This table covers 21 sulfur vacancies. Their defect formation energy, outward shift of the neighbours and maximum shift of a host atom come from PBE+D3(BJ) calculations run in VASP.

```
crystal    crystal structure                                                                                defect  defect formation energy (eV)  mean outward shift of neighbours (Å)  max. shift of a host atom (Å)
Zr2SeS3                 P3m1                                             S vacancy (site 1 of 3), cell of 23 atoms                         2.077                                 0.246                           0.92
Nb3WSeS7                P3m1                                             S vacancy (site 3 of 7), cell of 35 atoms                         2.789                                 0.183                           0.45
VCrS4                  P-6m2                                             S vacancy (next to 3 V), cell of 23 atoms                         2.007                                 0.169                           0.43
Ta3NbS8                 Imm2                                             S vacancy (site 2 of 4), cell of 23 atoms                         2.933                                 0.177                           0.40
ZrSnS4                  P2/m                                   S vacancy (next to 1 Sn and 2 Zr), cell of 23 atoms                         1.703                                 0.365                           0.39
ZrMoS4                 P-6m2                                            S vacancy (next to 3 Zr), cell of 23 atoms                         2.631                                 0.160                           0.35
Zr2Hf3S10              P-3m1                                             S vacancy (site 2 of 5), cell of 44 atoms                         3.558                                 0.314                           0.33
TiSnSeS3                P3m1   S vacancy (site 2 of 3), +1.6% biaxial strain in the (0001) plane, cell of 23 atoms                         2.783                                 0.301                           0.30
TiSnS4                 P-3m1  S vacancy (next to 3 Ti), −1.2% biaxial strain in the (0001) plane, cell of 23 atoms                         2.695                                 0.255                           0.26
GaInSeS                  R3m                                                           S vacancy, cell of 27 atoms                         3.351                                -0.195                           0.21
ReSnS4                 P-6m2                                            S vacancy (next to 3 Sn), cell of 23 atoms                         1.352                                -0.056                           0.16
ZrHfTi2S8               P2/m                                   S vacancy (next to 2 Hf and 1 Ti), cell of 23 atoms                         3.557                                 0.066                           0.11
HfSnSe3S                P3m1                                                           S vacancy, cell of 23 atoms                         4.344                                 0.083                           0.09
ZrHfSe3S                P3m1                S vacancy, +0.75% biaxial strain in the (0001) plane, cell of 23 atoms                         4.021                                 0.081                           0.09
PtSeS                 P2_1/m                                                           S vacancy, cell of 23 atoms                         1.938                                -0.008                           0.08
HfSnSe2S2               P3m1                                            S vacancy (next to 3 Hf), cell of 23 atoms                         4.345                                 0.068                           0.07
WMoSeS3                 P3m1                                             S vacancy (site 4 of 6), cell of 35 atoms                         3.318                                -0.004                           0.07
Mo4SeS7                   Pm                                             S vacancy (site 3 of 7), cell of 23 atoms                         3.364                                -0.028                           0.06
TaWSe2S2                P3m1                                             S vacancy (next to 3 W), cell of 23 atoms                         3.934                                -0.043                           0.04
ZrHfTeS3                P3m1                                             S vacancy (site 1 of 3), cell of 23 atoms                         4.465                                 0.041                           0.04
WMo3S8                  Pmm2                                             S vacancy (site 2 of 4), cell of 23 atoms                         3.355                                -0.031                           0.04
```

At 0.365 Å, the outward shift of the neighbours of the S vacancy in ZrSnS4 is the largest in the set, and at -0.195 Å, that of the S vacancy in GaInSeS is the smallest. Where the outward shift of the neighbours is larger, the maximum shift of a host atom is usually larger too. The tendency fails for the S vacancy in ZrHfTeS3 and the S vacancy in GaInSeS. Although the S vacancy in ZrHfTeS3 has the larger outward shift of the neighbours, 0.041 Å against -0.195 Å, its maximum shift of a host atom of 0.04 Å is smaller than the 0.21 Å of the S vacancy in GaInSeS. The S vacancy in HfSnSe2S2 and the S vacancy in ReSnS4 form a further exception. The outward shift of the neighbours of the S vacancy in HfSnSe2S2, 0.068 Å, is larger than the -0.056 Å of the S vacancy in ReSnS4, but its maximum shift of a host atom, 0.07 Å, is smaller than the 0.16 Å of the S vacancy in ReSnS4. The defects carry no charge, and the energies assume exchange of atoms with the pure elements.